## The Debye temperature, volume per atom and shear modulus of crystals of space group Imma that contain copper

In the following table, 8 crystals of space group Imma that contain copper are compared by their Debye temperature, volume per atom and shear modulus, each value calculated with MACE-MPA-0 in MACE.

| crystal | elastic Debye temperature (K) | volume per atom (Å³) | shear modulus (GPa) |
|---|---|---|---|
| CrCu2O4 | 395 | 10.4 | 36.35 |
| AlNiCu | 405 | 12.7 | 51.91 |
| AlCuPt | 303 | 13.7 | 54.24 |
| CuAgO4 | 174 | 14.3 | 7.19 |
| TaAlCu | 425 | 14.4 | 101.67 |
| TiAlCu | 497 | 14.7 | 70.41 |
| YCoCu | 284 | 15.9 | 33.40 |
| YNiCu | 282 | 16.2 | 32.76 |

Where the Debye temperature is higher, the shear modulus is mostly higher too. An exception to the tendency is found in CrCu2O4 and AlCuPt, where the Debye temperature is higher for CrCu2O4 (395 K versus 303 K) while the shear modulus of CrCu2O4 is lower (36.35 GPa versus 54.24 GPa). The Debye temperature spans from 174 K for CuAgO4 up to 497 K for TiAlCu. The 4 crystals that contain aluminium have a mean Debye temperature of 408 K, the others one of 284 K.